Below are the formation energy, shear modulus, Poisson's ratio and lattice parameter a of 11 crystals of space group P-3m1 that contain oxygen, as calculated using PBE in Quantum ESPRESSO 7.5.

```
crystal    formation energy (eV/atom)  shear modulus (GPa)  Poisson's ratio   a (Å)
GaInCu2O4                       −1.17                   42            0.348  3.1782
AlInCu2O4                       −1.48                   48            0.351  3.1047
AlGaAg2O4                       −1.57                   53            0.335  2.9757
AlGaCu2O4                       −1.66                   68            0.318  2.9483
ScGaCu2O4                       −1.81                   50            0.337  3.1288
ScAlCu2O4                       −2.14                   56            0.337  3.0614
NaLiTa2O4                       −2.27                  104            0.231  2.9365
NaLiNb2O4                       −2.30                   98            0.234  2.9470
Sc2GaInO6                       −2.46                   41            0.377  3.3942
La2O3                           −3.41                   37            0.354  3.9438
Y2O3                            −3.52                   43            0.362  3.6699
```

The data suggest that the Poisson's ratio is generally higher for crystals with a larger lattice parameter a. La2O3 and Sc2GaInO6 are an exception: the lattice parameter a of La2O3 is larger (3.9438 Å against 3.3942 Å), but its Poisson's ratio of 0.354 is lower than that of Sc2GaInO6 (0.377). The highest Poisson's ratio belongs to Sc2GaInO6 (0.377) and the lowest to NaLiTa2O4 (0.231). Averaged over the 3 crystals that contain indium, the Poisson's ratio is 0.359. For the others the mean is 0.314.